We calculated the effective electron mass and effective hole mass of 11 crystals of space group Pm. The method was PBE, and the program was Quantum ESPRESSO. The atomic positions and cell shapes were taken from a prior PBEsol relaxation. The column for mean atomic mass needs no calculation. The formula of each crystal determines it.

| crystal | electron mass (mₑ) | mean atomic mass (u) | hole mass (mₑ) |
|---|---|---|---|
| YAlN2 | 0.4 | 36.0 | 0.58 |
| ScAlN2 | 0.3 | 25.0 | 0.47 |
| CdGeH2O4 | 0.3 | 31.4 | 1.55 |
| Zn6Cd2TeSeS6 | 0.1 | 63.5 | 0.32 |
| Al4SeS3 | 1.0 | 35.4 | 0.88 |
| La8Te3Se3N4 | 0.7 | 99.3 | 0.83 |
| ZrSi4GeN8 | 0.8 | 27.7 | 1.32 |
| Zn4SeS3 | 0.2 | 54.6 | 0.39 |
| Cd4SeS3 | 0.1 | 78.1 | 0.29 |
| La8Se3S3N4 | 0.9 | 83.4 | 1.08 |
| ZnCd3Se2S2 | 0.1 | 78.1 | 0.23 |

The effective hole mass generally increases with the effective electron mass. This holds for most, though not necessarily all, of the crystals. The trend does not hold for Al4SeS3 and CdGeH2O4. Al4SeS3 has a larger effective electron mass than CdGeH2O4 (1.0 mₑ and 0.3 mₑ). Its effective hole mass of 0.88 mₑ is still smaller than the 1.55 mₑ of CdGeH2O4. Of the crystals listed, 3 contain zinc. These have a mean effective hole mass of 0.31 mₑ, compared with 0.88 mₑ for the remainder.